**Minimum optical phonon frequency, maximum zone-centre phonon frequency without LO shift and density of crystals that contain zirconium**

Table entries give the minimum optical phonon frequency, maximum zone-centre phonon frequency without LO shift and density for 13 crystals that contain zirconium. These values come from MACE-MPA-0 calculations carried out in MACE.

| crystal | structure | min. optical phonon at Γ (cm⁻¹) | max. phonon at Γ, no LO shift (cm⁻¹) | density (g/cm³) |
|---|---|---|---|---|
| Sr2ZrTiS6 | P4/mmm | -132.74 | 400 | 3.54 |
| Zr2TlSbO6 | Amm2 | -56.68 | 689 | 6.64 |
| SrCaZrMnO6 | Pmmm | -164.84 | 777 | 4.76 |
| Zr4HfVN6 | Pm | 81.31 | 509 | 8.06 |
| Zr2Ti2Si3Ge | Pm | 117.99 | 368 | 5.48 |
| ZrTaSi2 | P4/mmm | 75.35 | 370 | 7.60 |
| Ba2SrZrTi2O9 | Cmmm | -270.37 | 780 | 5.64 |
| Zr5P3C2 | R-3m | 88.78 | 538 | 5.96 |
| Zr2TiVSi4 | Pmm2 | 60.33 | 361 | 5.03 |
| ZrTi2Pb3S9 | P-3m1 | -126.11 | 456 | 5.17 |
| ZrPb2 | Cmcm | 30.82 | 135 | 11.03 |
| Zr2AuAsO6 | P4/mmm | -296.10 | 698 | 6.67 |
| Ba2Zr3SnO9 | P4/mmm | -147.15 | 747 | 5.91 |

The minimum optical phonon frequency ranges from -296.10 cm⁻¹ for Zr2AuAsO6 to 117.99 cm⁻¹ for Zr2Ti2Si3Ge. Where the minimum optical phonon frequency is higher, the maximum zone-centre phonon frequency without LO shift is mostly lower. The tendency does not hold for Zr5P3C2 and ZrPb2: Zr5P3C2 has the higher minimum optical phonon frequency, 88.78 cm⁻¹ against 30.82 cm⁻¹, but a higher maximum zone-centre phonon frequency without LO shift, 538 cm⁻¹ against 135 cm⁻¹. The tendency is broken once more by Zr2TlSbO6 in comparison with Sr2ZrTiS6. Of the two, Zr2TlSbO6 shows the higher minimum optical phonon frequency, -56.68 cm⁻¹ as opposed to -132.74 cm⁻¹. Its maximum zone-centre phonon frequency without LO shift of 689 cm⁻¹ is higher than that of Sr2ZrTiS6, which is 400 cm⁻¹. A mean minimum optical phonon frequency of -187.03 cm⁻¹ is found for the 5 crystals that contain oxygen. The rest of the table gives a mean of 24.47 cm⁻¹. Negative entries in the phonon table are to be read as imaginary frequencies. An imaginary frequency means that the structure cannot remain stable in this form.